# Crystals of space group P-43m that contain phosphorus: lattice parameter a and Poisson's ratio

For 9 crystals of space group P-43m that contain phosphorus we calculated lattice parameter a and Poisson's ratio with SevenNet-0, using SevenNet, and collected the results in the table.

```
crystal,a (Å),Poisson's ratio
GaB3P4,4.766,0.328
Ga4PN3,4.832,0.300
Ga3BP4,5.252,0.310
Al4AsP3,5.558,0.327
Al3InP4,5.614,0.319
Ga4As3P,5.681,0.304
AlIn3P4,5.841,0.297
GaIn3P4,5.845,0.298
Ga4Sb3P,6.031,0.341
```

For the Poisson's ratio, the two ends of the table are AlIn3P4 at 0.297 and Ga4Sb3P at 0.341. Sorting the crystals by lattice parameter a leaves the Poisson's ratios without a clear trend.